For 14 crystals of three elements, the band gaps were calculated with PBE+D3(BJ), using the unnamed code. The results are given in the table below. The mean atomic mass column follows from the chemical formula and does not depend on the calculations.

<table>
<tr><th>crystal</th><th>band gap (eV)</th><th>mean atomic mass (u)</th></tr>
<tr><td>Sn8TeSe7 (Pm)</td><td>1.0</td><td>102</td></tr>
<tr><td>BiVO4 (I4_1/a)</td><td>2.1</td><td>54</td></tr>
<tr><td>Hg3Se2S (P2)</td><td>0.0</td><td>132</td></tr>
<tr><td>YPt2S4 (P-3m1)</td><td>0.0</td><td>87</td></tr>
<tr><td>HfSiO4 (I4_1/amd)</td><td>5.4</td><td>45</td></tr>
<tr><td>AgInTe2 (I-42d)</td><td>0.1</td><td>119</td></tr>
<tr><td>BaTiO3 (R3m)</td><td>2.4</td><td>47</td></tr>
<tr><td>Sn5Se8S2 (Cm)</td><td>0.7</td><td>86</td></tr>
<tr><td>Mo4Se3S5 (Pm)</td><td>0.8</td><td>65</td></tr>
<tr><td>TaCuF3 (cubic perovskite)</td><td>0.0</td><td>60</td></tr>
<tr><td>CsSnI3 (cubic perovskite)</td><td>0.3</td><td>126</td></tr>
<tr><td>H2C2O (P2_1)</td><td>3.6</td><td>8</td></tr>
<tr><td>CsPbCl3 (cubic perovskite)</td><td>2.1</td><td>89</td></tr>
<tr><td>HClF2 (P6/mmm)</td><td>1.1</td><td>19</td></tr>
</table>

In most cases, a higher mean atomic mass goes together with a smaller band gap. Compare Sn8TeSe7 and TaCuF3: the mean atomic mass is higher for Sn8TeSe7 (102 u as opposed to 60 u), yet the band gap of Sn8TeSe7 is larger, at 1.0 eV against 0.0 eV. Splitting the table by whether the crystals contain oxygen gives 4 crystals with a mean band gap of 3.4 eV, and a mean of 0.6 eV for the rest.